The effective electron mass, effective hole mass and formation energy of crystals that contain indium

The table below lists the effective electron mass, effective hole mass and formation energy of 7 crystals that contain indium, all calculated with PBEsol in SIESTA 5.4.2.

| crystal | structure | electron mass (mₑ) | hole mass (mₑ) | formation energy (eV/atom) |
|---|---|---|---|---|
| Ga5InAs4P2 | R3 | 0.06 | 0.1 | -0.301 |
| Al5GaIn2As8 | I-4m2 | 0.10 | 0.2 | -0.369 |
| Al2In4AsP5 | Pmm2 | 0.10 | 0.2 | -0.304 |
| Sc4In3N7 | R-3m | 0.36 | 0.4 | -1.323 |
| Sc5In2N7 | Immm | 0.32 | 0.5 | -1.639 |
| InB5N6 | P31m | 0.98 | 0.9 | -1.071 |
| ScAl2InO6 | P-3m1 | 0.43 | 1.5 | -2.890 |

No crystal here goes above the formation energy of Ga5InAs4P2, which is -0.301 eV/atom, or below that of ScAl2InO6, which is -2.890 eV/atom. As a rule of thumb, the formation energy tends to be lower where the effective hole mass is larger. There are exceptions.

Not every crystal fits, though. InB5N6 has a larger effective hole mass than Sc4In3N7 (0.9 mₑ against 0.4 mₑ), yet a higher formation energy (-1.071 eV/atom against -1.323 eV/atom). The 3 crystals that contain scandium have a mean formation energy of -1.951 eV/atom. The others average -0.511 eV/atom.